Calculated density of states near the Fermi level and volume per atom for 14 crystals of space group P6_3/mmc (rev-vdW-DF2, VASP 6.6.1).

```
crystal  DOS within 0.2 eV of the Fermi level (states/eV per atom)  volume per atom (Å³)
InCu2                                                          0.2                  15.2
InAu2                                                          0.3                  19.2
Hf2InN                                                         0.4                  16.6
Zr2GaC                                                         0.4                  16.9
Zr2InN                                                         0.4                  17.4
PdTe2                                                          0.5                  25.7
Ti2InN                                                         0.6                  14.3
Mn2SbP2                                                        0.6                  15.6
W2SbP2                                                         0.7                  16.8
Sc2GaC                                                         0.7                  17.1
V2InN                                                          0.8                  13.1
V2SbTe2                                                        0.8                  23.3
Co2Si                                                          0.9                  10.5
ReTe2                                                          0.9                  26.1
```

The largest volume per atom in the table is that of ReTe2 (26.1 Å³), the smallest that of Co2Si (10.5 Å³). The volume per atom does not follow the density of states near the Fermi level in any obvious way across these crystals.